# Calculated ionisation energy and energy above the bulk of sheets that contain sulfur

For 7 sheets that contain sulfur I computed ionisation energy and energy above the bulk at the PBE+D3(BJ) level in the unnamed code. The table gives the values.

```
crystal            form  ionisation energy (eV)  energy above the bulk (J/m²)
Bi2S2O     single layer                     5.0                          0.71
ZrSeS          2 layers                     5.7                          0.44
InS            3 layers                     5.8                          0.58
GaIn3Se3S  single layer                     6.0                          0.31
In2SeS     single layer                     6.2                          0.29
GaS        single layer                     6.3                          0.29
ZrSnS4         3 layers                     6.5                          0.37
```

The ionisation energy and the energy above the bulk tend to move in opposite directions: a higher ionisation energy usually comes with a lower energy above the bulk. An exception is ZrSnS4: its ionisation energy (6.5 eV) is higher than that of In2SeS (6.2 eV), yet its energy above the bulk (0.37 J/m²) is higher than that of In2SeS (0.29 J/m²).